Crystals of three elements: densities

The table lists the densities of 17 crystals of three elements, calculated with PBE in the unnamed code. Unlike the other values, the mean atomic mass comes directly from the formula.

```
crystal   structure  density (g/cm³)  mean atomic mass (u)
CdHg3Se4       Amm2             7.03                128.76
CoNi3Si8     P4/mmm             4.82                 38.31
Be2CN         P-6m2             2.33                 11.01
BaCd3Se4     P6/mmm             5.54                 98.81
Al2BN3       I4/mmm             3.88                 17.80
ZrHf2Ge3     P4/mmm             5.37                111.02
Hf2TaN2      P6/mmm            12.36                113.19
CaCuH2       P4/mmm             3.87                 26.41
Si2SnB3        Imm2             3.90                 34.55
ZnSnO2       P4/mmm             6.30                 54.02
GaSn4S3      P4/mmm             5.37                 80.09
Zn2Cd3O5         C2             6.80                 54.80
LuCuSe2        R-3m             7.76                 99.11
Cs2W3Sn      P6/mmm             4.83                156.01
Cd3SeS2       I-4m2             4.89                 80.05
MnWB4        P6/mmm             9.46                 47.00
Na2PS        P6/mmm             1.99                 27.25
```

No crystal in the table exceeds the density of Hf2TaN2, 12.36 g/cm³, and none falls below that of Na2PS, 1.99 g/cm³. For most crystals, the higher the mean atomic mass, the higher the density. Compare Cs2W3Sn and MnWB4. With 156.01 u, the mean atomic mass of Cs2W3Sn is higher than the 47.00 u of MnWB4, yet its density, 4.83 g/cm³, is lower than 9.46 g/cm³. Volume per atom explains why Cs2W3Sn is less dense than MnWB4 despite its heavier atoms: 53.6 Å³ for Cs2W3Sn against 8.2 Å³ for MnWB4. Density equals mean atomic mass over volume per atom, so the volume difference decides the comparison. ZrHf2Ge3 and Hf2TaN2 nearly match in mean atomic mass (111.02 u and 113.19 u), whereas their densities stand clearly apart at 5.37 g/cm³ and 12.36 g/cm³.